### Crystals that contain oxygen: maximum atomic spin moments

This table holds the maximum atomic spin moments of 15 crystals that contain oxygen. The numbers come from LDA calculations run in SIESTA. We did not relax the structures with the same method. The relaxation was done before, with rev-vdW-DF2. The mean atomic mass does not come from the calculations. You can get it from the formula alone.

| crystal | max. spin moment of an atom (μB) | mean atomic mass (u) |
|---|---|---|
| Cr2SnPbO6 (P4mm) | 2.0 | 53 |
| Cr2GePbO6 (P4mm) | 2.0 | 48 |
| NbFeSe2O2 (P2/m) | 2.9 | 56 |
| Cr2SiPbO6 (P4mm) | 2.1 | 44 |
| Mn2As2CO2 (C2/m) | 4.1 | 43 |
| CoIrAs2O6 (P4mm) | 1.1 | 50 |
| TaRuPb2O6 (Pmm2) | 0.6 | 79 |
| VSbO3 (P4mm) | 1.2 | 44 |
| MnSbO3 (P4mm) | 3.2 | 45 |
| Sc2CoIrO6 (P4mm) | 0.3 | 44 |
| TiSbO3 (P4mm) | 0.4 | 44 |
| FeSbO3 (P4mm) | 3.6 | 45 |
| ZnCu2SnO5 (P3m1) | 0.1 | 43 |
| Mn2CN2O2 (C2/m) | 3.0 | 26 |
| CoSbO3 (P4mm) | 2.5 | 46 |

Of all crystals in the table, Mn2As2CO2 has the largest maximum atomic spin moment (4.1 μB). ZnCu2SnO5 has the smallest maximum atomic spin moment (0.1 μB). The maximum atomic spin moment does not tell you much about the mean atomic mass here. We see no clear trend. Split the table into two groups. The 3 crystals that contain manganese have a mean maximum atomic spin moment of 3.4 μB. The rest have a mean of 1.6 μB.